Comparing outward shift of the neighbours, maximum atomic spin moment, defect formation energy and maximum gap near the Fermi level across zinc vacancies

In this example we look at 11 zinc vacancies. For each of them the table gives the outward shift of the neighbours, maximum atomic spin moment, defect formation energy and maximum gap near the Fermi level, all calculated with PBE using VASP.

\begin{tabular}{lrrrrrr}
\hline
crystal & crystal structure & defect & mean outward shift of neighbours (Å) & max. spin moment of an atom (μB) & defect formation energy (eV) & max. gap near the Fermi level (eV) \\
\hline
MgZnTe2 & P3m1 & Zn vacancy (site 2 of 2), cell of 31 atoms & -0.065 & 0.02 & 2.5 & 1.301 \\
Na2MnZnSb2 & P-4m2 & Zn vacancy, cell of 23 atoms & -0.056 & 3.70 & 1.3 & 0.261 \\
ZnCr2Se4 & spinel & Zn vacancy, cell of 27 atoms & -0.045 & 2.92 & 1.6 & 0.252 \\
Mg3Zn2O5 & C2/m & Zn vacancy, cell of 29 atoms & 0.132 & 0.20 & 4.4 & 2.731 \\
MgZn4CdO6 & Cm & Zn vacancy (site 2 of 4), cell of 23 atoms & 0.158 & 0.33 & 5.5 & 0.904 \\
MgZn3O4 & R3m & Zn vacancy (site 3 of 3), cell of 31 atoms & 0.174 & 0.34 & 5.4 & 1.134 \\
Mg2ZnCdO4 & P3m1 & Zn vacancy, cell of 31 atoms & 0.195 & 0.36 & 5.5 & 1.053 \\
MgZn2O3 & Cm & Zn vacancy (site 2 of 4), cell of 35 atoms & 0.238 & 0.25 & 5.5 & 1.651 \\
Mg2Zn5O7 & R3m & Zn vacancy (site 3 of 5), cell of 41 atoms & 0.238 & 0.33 & 5.3 & 1.043 \\
MgZnO2 & P3m1 & Zn vacancy, cell of 35 atoms & 0.247 & 0.27 & 5.5 & 1.929 \\
Mg3Zn4O7 & R3m & Zn vacancy (site 2 of 4), cell of 41 atoms & 0.255 & 0.34 & 5.4 & 1.318 \\
\hline
\end{tabular}

Of all the crystals listed, the Zn vacancy in Na2MnZnSb2 has the largest maximum atomic spin moment (3.70 μB) and the Zn vacancy in MgZnTe2 the smallest (0.02 μB). In most cases, the crystal with the larger maximum atomic spin moment of a pair is also the one whose maximum gap near the Fermi level is smaller, so one property tends to fall as the other rises. An exception can be found in the Zn vacancy in MgZnO2 and the Zn vacancy in MgZnTe2. With 0.27 μB, the Zn vacancy in MgZnO2 has a larger maximum atomic spin moment than the Zn vacancy in MgZnTe2 with 0.02 μB, yet its maximum gap near the Fermi level (1.929 eV) is larger than the maximum gap near the Fermi level of the Zn vacancy in MgZnTe2 (1.301 eV). Averaged over the 8 crystals that contain oxygen, the maximum atomic spin moment is 0.30 μB. For all the other crystals, the average is 2.21 μB.